**Computed net spin moment per atom, work function and density of states near the Fermi level for films that contain iron**

Here are net spin moment per atom, work function and density of states near the Fermi level of 7 films that contain iron. Every number comes from a PBE calculation in SIESTA. The structures had been relaxed with PBEsol beforehand.

| crystal | crystal structure | film | net moment per atom (μB) | work function (eV) | DOS within 0.2 eV of the Fermi level (states/eV per atom) |
|---|---|---|---|---|---|
| FeCoB2(100) | Pmn2_1 | 9.0 Å | 0.28 | 4.8 | 0.6 |
| Fe3Ge(111) | Cu3Au type | 8.3 Å | 1.69 | 4.4 | 0.7 |
| Fe2CoNiB2(110) | Fmm2 | 3.6 Å | 0.98 | 4.2 | 0.8 |
| FeCoB(110) | Fmmm | 5.3 Å | 1.10 | 4.2 | 0.8 |
| FePt(101) | P4/mmm | 4.4 Å | 1.81 | 4.7 | 0.9 |
| Fe5Ni(010) | Cmmm | 7.8 Å | 2.25 | 4.6 | 1.0 |
| Fe2Ni(10-11) | CdI2 type | 9.9 Å | 2.01 | 4.6 | 1.1 |

There is no discernible trend of net spin moment per atom with work function among these entries.